### Crystals of space group Imm2 compared by maximum zone-centre phonon frequency without LO shift and density

The following 9 crystals of space group Imm2 were calculated with PBEsol, using GPAW. For each crystal the table shows the maximum zone-centre phonon frequency without LO shift and density.

| crystal | max. phonon at Γ, no LO shift (cm⁻¹) | density (g/cm³) |
|---|---|---|
| ZnCd2Te3 | 178.0 | 5.876 |
| GaIn4Sb5 | 204.4 | 5.713 |
| Cd2HgSe2S | 253.3 | 6.268 |
| TaNbAs2 | 275.7 | 10.276 |
| AlGaInSb3 | 314.9 | 5.225 |
| SiGe | 479.5 | 3.900 |
| Si3Ge | 490.2 | 3.140 |
| AlIn2N3 | 672.2 | 6.081 |
| TaVN2 | 673.3 | 11.202 |

The density ranges from 3.140 g/cm³ for Si3Ge to 11.202 g/cm³ for TaVN2. The density and the maximum zone-centre phonon frequency without LO shift do not appear to be related in any clear way for these crystals.